Data set: ionisation energy, minimum direct gap and mean nearest-neighbour distance of films that contain bromine

The data set covers 8 films that contain bromine. For each of them the ionisation energy, minimum direct gap and mean nearest-neighbour distance were calculated in VASP 6.6.1 with r2SCAN, and the results are listed in the table.

| crystal | crystal structure | film | ionisation energy (eV) | minimum direct gap (eV) | mean nearest-neighbour distance (Å) |
|---|---|---|---|---|---|
| Ca2BrN(11-20) | R-3m | 7.3 Å | 3.1 | 1.58 | 2.459 |
| Cs2IBr(110) | P4/mmm | 15.5 Å | 5.3 | 4.36 | 3.776 |
| KAgBr2(10-10) | P-3m1 | 3.7 Å | 5.6 | 2.97 | 2.897 |
| Cs2MgCdBr6(10-10) | P-3m1 | 19.7 Å | 6.1 | 3.99 | 2.912 |
| CsCaBr3(10-10) | P6_3/mmc | 20.0 Å | 6.4 | 4.88 | 3.069 |
| CsAuBr3(100) | I4/mmm | 11.5 Å | 6.4 | 1.12 | 2.732 |
| K2PtBr6(111) | Fm-3m | 18.3 Å | 6.5 | 1.49 | 2.723 |
| BaBr2(001) | Pnma | 9.9 Å | 6.9 | 5.31 | 3.216 |

Looking at the minimum direct gap and the mean nearest-neighbour distance side by side, the two tend to increase together: a larger minimum direct gap mostly comes with a larger mean nearest-neighbour distance. An example that runs the other way is Ca2BrN(11-20), whose minimum direct gap of 1.58 eV is larger than the 1.12 eV of CsAuBr3(100), while its mean nearest-neighbour distance, 2.459 Å, is smaller than the 2.732 Å found for CsAuBr3(100). The minimum direct gap ranges from 1.12 eV for CsAuBr3(100) up to 5.31 eV for BaBr2(001).